The table below lists 11 selenium-doped crystals with their change in volume per atom, gap between filled and empty levels, distance to the site's neighbours and substitution energy, all calculated with r2SCAN in the unnamed plane-wave code.

| crystal | crystal structure | defect | change in volume (%) | gap between filled and empty levels (eV) | mean distance to neighbours (Å) | substitution energy (eV) |
|---|---|---|---|---|---|---|
| Ga6In2Sb3As5 | P3m1 | Se-doped, cell of 48 atoms | -0.578 | 0.00 | 2.663 | -0.807 |
| AlInBiAs | R3m | Se-doped, cell of 28 atoms | 1.470 | 0.00 | 2.740 | 0.113 |
| SiC | P6_3mc | Se-doped, cell of 48 atoms | 1.498 | 0.00 | 2.066 | 6.429 |
| NbGaO4 | C2/m | Se-doped, cell of 36 atoms | 3.873 | 2.32 | 2.362 | 5.143 |
| KNbO3 | P4mm | Se-doped, cell of 40 atoms | 4.571 | 1.04 | 2.418 | 5.455 |
| ZnCN2 | I-42d | Se-doped, cell of 32 atoms | 5.010 | 1.28 | 1.921 | 2.533 |
| Ga2S3 | P6_1 | Se-doped, cell of 30 atoms | 0.744 | 2.27 | 2.427 | 0.284 |
| CN | Pnnm | Se-doped, cell of 64 atoms | 3.535 | 1.58 | 1.919 | 9.210 |
| GaIn3As2P2 | R3m | Se-doped, cell of 32 atoms | 1.271 | 0.00 | 2.662 | 0.298 |
| ScIn3S6 | R3 | Se-doped, cell of 30 atoms | 0.693 | 1.79 | 2.716 | 0.323 |
| Si3N4 | P31c | Se-doped, cell of 28 atoms | 3.369 | 2.83 | 1.959 | 8.360 |

There is a tendency for a larger change in volume per atom to come with a smaller distance to the site's neighbours, with some exceptions. One exception is Se-doped KNbO3 compared with Se-doped Si3N4: Se-doped KNbO3 has the larger change in volume per atom of the two (4.571 % against 3.369 %), yet its distance to the site's neighbours is larger (2.418 Å against 1.959 Å). The largest change in volume per atom in the table belongs to Se-doped ZnCN2 (5.010 %), and the smallest to Se-doped Ga6In2Sb3As5 (-0.578 %). Defect energies are given for neutral defects, with atoms exchanged with the pure elements.